### Values of change in volume per atom and distance to the site's neighbours in point defects in crystals that contain rubidium

Calculations with PET-OMat-S in UPET 0.3.1 supplied the change in volume per atom and distance to the site's neighbours of the 8 point defects in crystals that contain rubidium shown in the table.

| crystal | crystal structure | defect | change in volume (%) | mean distance to neighbours (Å) |
|---|---|---|---|---|
| Rb2TiCu2S4 | P4_2/mcm | 6.25% P | 0.38 | 2.3111 |
| RbYS2 | R-3m | K-doped, cell of 28 atoms | -0.69 | 3.3042 |
| RbLaO2 | R-3m | N-doped, cell of 28 atoms | 0.61 | 2.5196 |
| RbCl | R-3m | S-doped, +1% biaxial strain in the (111) plane, cell of 32 atoms | 0.37 | 3.4589 |
| Rb3KZnP2 | R3m | 25% Se | 4.34 | 2.3814 |
| RbTaO3 | C2/m | 8.33% N | 1.08 | 2.0318 |
| Rb2Hf2O5 | P4/mmm | Na-doped, cell of 36 atoms | -0.85 | 3.1934 |
| RbKPt4Se6 | R3m | Pd-doped, cell of 24 atoms | -0.05 | 2.5519 |

As the distance to the site's neighbours increases, the change in volume per atom tends to decrease. Take S-doped RbCl and Na-doped Rb2Hf2O5. The distance to the site's neighbours of S-doped RbCl is larger, 3.4589 Å against 3.1934 Å, but its change in volume per atom, 0.37 %, is larger than that of Na-doped Rb2Hf2O5, -0.85 %. The change in volume per atom ranges from -0.85 % for Na-doped Rb2Hf2O5 to 4.34 % for Rb3KZnP2 with 25% Se.